Computed ionisation energy and band gap of selected films that contain tellurium

This table collects calculated ionisation energy and band gap for 7 films that contain tellurium. The calculations were carried out in GPAW with LDA. Prior to the calculations reported here, each structure was relaxed with r2SCAN.

```
crystal            crystal structure    film  ionisation energy (eV)  band gap (eV)
Cd2HgTe2Se(11-20)               P3m1   9.0 Å                   5.482            1.0
BaTeO3(001)                   P2_1/m  13.5 Å                   5.365            2.7
MgPbTeSe(11-20)                  R3m   6.4 Å                   4.903            0.7
Ge2Sb2Te5(010)                    Cm  12.0 Å                   4.819            0.5
Ga2Te5(100)                     I4/m  11.8 Å                   5.606            0.9
PbTe(11-20)                NiAs type   9.0 Å                   4.611            0.7
Cs2TeI6(111)                   Fm-3m  13.4 Å                   5.917            1.4
```

Broadly speaking, the band gap and the ionisation energy rise together, though there are some exceptions. One exception concerns BaTeO3(001) and Ga2Te5(100). The band gap is larger for BaTeO3(001) (2.7 eV) than for Ga2Te5(100) (0.9 eV), while the ionisation energy of BaTeO3(001), at 5.365 eV, is lower than that of Ga2Te5(100), at 5.606 eV.